# The band gaps of crystals of space group Pm that contain nitrogen

For 6 crystals of space group Pm that contain nitrogen, the band gaps were calculated with PBE, using SIESTA 5.4.2. The table collects the results. Before these calculations, all structures were relaxed with a different method, PBEsol. Mean atomic masses are given by the formula of each crystal and are not results of the calculations.

```
crystal,mean atomic mass (u),band gap (eV)
TiSiGeN4,29.23,1.9
GeSn5N8,55.59,0.3
ZrSiGeN4,35.42,2.1
HfSi4PbN8,43.58,1.2
HfSiGeN4,47.89,2.2
Al2GaSbN4,37.68,0.0
```

The largest band gap belongs to HfSiGeN4 (2.2 eV), the smallest band gap to Al2GaSbN4 (0.0 eV). In this table, the mean atomic mass and the band gap show no clear relation. In the series TiSiGeN4 1.9 eV, ZrSiGeN4 2.1 eV, HfSiGeN4 2.2 eV, only one element changes, moving down its group, and each step raises the band gap.